Crystals of space group Cmcm that contain oxygen: calculated bulk modulus and mean nearest-neighbour distance

The following table reports the bulk modulus and mean nearest-neighbour distance of 12 crystals of space group Cmcm that contain oxygen. All values were computed at the rigid-ion Morse level with LAMMPS 22 Jul 2025.

```json
[
  {"crystal": "Ba2SrO3", "bulk modulus (GPa)": 59.62, "mean nearest-neighbour distance (Å)": 2.66},
  {"crystal": "BaSr2O3", "bulk modulus (GPa)": 65.27, "mean nearest-neighbour distance (Å)": 2.60},
  {"crystal": "BaSrZrO4", "bulk modulus (GPa)": 114.70, "mean nearest-neighbour distance (Å)": 2.23},
  {"crystal": "BaCaZr2O6", "bulk modulus (GPa)": 165.83, "mean nearest-neighbour distance (Å)": 2.20},
  {"crystal": "MgZr2O5", "bulk modulus (GPa)": 161.63, "mean nearest-neighbour distance (Å)": 2.04},
  {"crystal": "Sc2SnO5", "bulk modulus (GPa)": 168.00, "mean nearest-neighbour distance (Å)": 2.03},
  {"crystal": "Li4SnO4", "bulk modulus (GPa)": 96.20, "mean nearest-neighbour distance (Å)": 1.96},
  {"crystal": "ZrAl2O5", "bulk modulus (GPa)": 200.27, "mean nearest-neighbour distance (Å)": 1.87},
  {"crystal": "Al2SnO5", "bulk modulus (GPa)": 190.00, "mean nearest-neighbour distance (Å)": 1.84},
  {"crystal": "MgGe2O5", "bulk modulus (GPa)": 181.57, "mean nearest-neighbour distance (Å)": 1.82},
  {"crystal": "ZnGe2O5", "bulk modulus (GPa)": 191.37, "mean nearest-neighbour distance (Å)": 1.82},
  {"crystal": "Li4SiO4", "bulk modulus (GPa)": 119.99, "mean nearest-neighbour distance (Å)": 1.78}
]
```

The highest bulk modulus in the table is that of ZrAl2O5, at 200.27 GPa, whereas Ba2SrO3, at 59.62 GPa, has the lowest. The bulk modulus tends to be lower where the mean nearest-neighbour distance is larger, although the trend is not strict. An exception is ZrAl2O5: its mean nearest-neighbour distance (1.87 Å) is larger than that of Li4SiO4 (1.78 Å), yet its bulk modulus (200.27 GPa) is higher than that of Li4SiO4 (119.99 GPa). Another departure concerns BaCaZr2O6, whose mean nearest-neighbour distance of 2.20 Å exceeds the 1.96 Å of Li4SnO4, while its bulk modulus of 165.83 GPa is higher than the 96.20 GPa obtained for Li4SnO4. Separating the 3 crystals that contain strontium from the others gives mean values of the bulk modulus of 79.86 GPa and 163.87 GPa, respectively.